Crystals of space group I4/mmm and their calculated volume per atom, density of states near the Fermi level, formation energy and density

What follows is a table of 12 crystals of space group I4/mmm together with their volume per atom, density of states near the Fermi level, formation energy and density, each value calculated with LDA in GPAW 26.7.0.

| crystal | volume per atom (Å³) | DOS within 0.2 eV of the Fermi level (states/eV per atom) | formation energy (eV/atom) | density (g/cm³) |
|---|---|---|---|---|
| BaFe2As2 | 18.46 | 0.6 | -0.6650 | 7.176 |
| SrRh2P2 | 17.52 | 0.6 | -0.9946 | 6.737 |
| Al3Mo2 | 14.80 | 0.5 | -0.0934 | 6.124 |
| LuRu2Si2 | 15.56 | 0.5 | -0.8620 | 9.246 |
| NaZn2Ga2 | 17.59 | 0.4 | -0.0498 | 5.536 |
| VSi2 | 12.32 | 0.4 | -0.4926 | 4.811 |
| BaPd2P2 | 18.03 | 0.4 | -0.8158 | 7.589 |
| Al2Cu | 13.87 | 0.4 | -0.0969 | 4.690 |
| Al2Ir | 13.86 | 0.3 | -0.6898 | 9.830 |
| ScZr2C3 | 12.28 | 0.3 | -0.7427 | 5.935 |
| MoSi2 | 13.08 | 0.1 | -0.5777 | 6.436 |
| WSi2 | 13.17 | 0.1 | -0.4267 | 10.087 |

Of the crystals in the table, BaFe2As2 has the largest volume per atom, at 18.46 Å³, and ScZr2C3 the smallest volume per atom, at 12.28 Å³. Across the table, crystals with a higher density of states near the Fermi level mostly have a larger volume per atom as well, although the link is not strict.

A counterexample appears with Al3Mo2 and NaZn2Ga2: with 0.5 states/eV per atom against 0.4 states/eV per atom, Al3Mo2 has the higher density of states near the Fermi level, and still its volume per atom is smaller, at 14.80 Å³ compared with 17.59 Å³. For the 4 entries that contain silicon, the volume per atom averages 13.53 Å³, compared with 15.80 Å³ for all other entries.

As is usual for LDA, the volumes are slightly smaller than measured ones, and the densities accordingly slightly too high.